This page collects distance to the site's neighbours and change in volume per atom for 9 point defects in crystals that contain lanthanum. All values come from PET-MAD-S 1.6 calculations in UPET.

| crystal | crystal structure | defect | mean distance to neighbours (Å) | change in volume (%) |
|---|---|---|---|---|
| LaGa2PtIr | Cmme | Ge-doped, cell of 30 atoms | 2.4834 | -0.2 |
| LaCu2Sn2 | P4/nmm | 25% Sb | 2.6319 | 0.2 |
| La4Sb3 | I-43d | In-doped, cell of 28 atoms | 3.3388 | 0.3 |
| LaAlNi4 | P-6m2 | In-doped, cell of 36 atoms | 2.5657 | 1.5 |
| LaYZn5Pd5 | P3m1 | In-doped, cell of 36 atoms | 2.7819 | 1.3 |
| LaSi | Pnma | Al-doped, cell of 32 atoms | 2.5788 | 0.9 |
| LaRhGe3 | I4mm | Ga-doped, cell of 25 atoms | 2.6032 | 0.0 |
| La | hcp | 6.25% Y, +0.8% biaxial strain in the (0001) plane | 3.6181 | 1.1 |
| LaGa2 | Cmmm | 25% Y, −2.4% biaxial strain in the (11-20) plane | 3.2400 | -1.6 |

For change in volume per atom, the values run between -1.6 % for LaGa2 with 25% Y and 1.5 % for In-doped LaAlNi4. The distance to the site's neighbours does not follow the change in volume per atom in any clear way here.